Formation energy, volume per atom and minimum direct gap for crystals that contain titanium

The following table contains calculated formation energy, volume per atom and minimum direct gap for 13 crystals that contain titanium. All calculations used rSCAN and were run in GPAW 26.7.0.

```
crystal                    formation energy (eV/atom)  volume per atom (Å³)  minimum direct gap (eV)
TiO2 (P3_221)                                  −3.176                  19.7                      4.0
TiO2 (P3_121)                                  −3.176                  19.7                      4.0
TiO2 (P6_222)                                  −3.176                  19.7                      4.0
TiSnF6 (Fm-3m)                                 −3.160                  19.2                      2.6
SrTiAl2O6 (R32)                                −3.063                  10.1                      2.2
TiO2 (fluorite)                                −3.043                   9.2                      2.2
TiO2 (rutile)                                  −3.305                  10.4                      2.2
TiPtGe (half-Heusler)                          −0.943                  17.5                      1.9
PbTiO3 (cubic perovskite)                      −2.506                  12.2                      1.9
TiSnCl6 (Fm-3m)                                −1.450                  33.8                      1.7
TiPdGe (half-Heusler)                          −0.671                  17.2                      1.6
TiSnBr6 (Fm-3m)                                −1.141                  40.0                      1.5
TiSeO (half-Heusler)                           −1.224                  15.4                      0.8
```

The data do not reveal any clear connection between the volume per atom and the formation energy. The volume per atom ranges from 9.2 Å³ for TiO2 (fluorite) to 40.0 Å³ for TiSnBr6. The 3 crystals that contain tin have a mean volume per atom of 31.0 Å³, compared with 15.1 Å³ for the remainder.